# Volume per atom and density for a set of crystals of three elements

This table gathers calculated values of volume per atom and density for 8 crystals of three elements. The calculations used LDA+U and were run in SIESTA 5.4.2. The mean atomic mass is set by the formula, not by the calculations.

| crystal | volume per atom (Å³) | density (g/cm³) | mean atomic mass (u) |
|---|---|---|---|
| MgTiO3 (R-3) | 10.2 | 3.93 | 24.0 |
| TiGeO4 (P-3m1) | 22.7 | 2.25 | 30.7 |
| TiGeO4 (P-6m2) | 22.7 | 2.25 | 30.7 |
| SnSiO4 (P6_3mc) | 22.4 | 2.61 | 35.1 |
| TaVO5 (I4mm) | 16.6 | 4.47 | 44.6 |
| HfSiO4 (P6_3mc) | 22.5 | 3.33 | 45.1 |
| RbCdF3 (cubic perovskite) | 16.4 | 5.17 | 51.0 |
| TiPb3O5 (I4/mcm) | 14.8 | 9.32 | 83.3 |

The density and the volume per atom broadly move in opposite directions: where the density is higher, the volume per atom is mostly smaller. For RbCdF3 and MgTiO3 the pattern is reversed: RbCdF3 leads in density (5.17 g/cm³ against 3.93 g/cm³), yet its volume per atom is larger (16.4 Å³ against 10.2 Å³). What makes RbCdF3 denser than MgTiO3, even with more volume per atom, is the mean atomic mass of its atoms, 51.0 u compared with 24.0 u.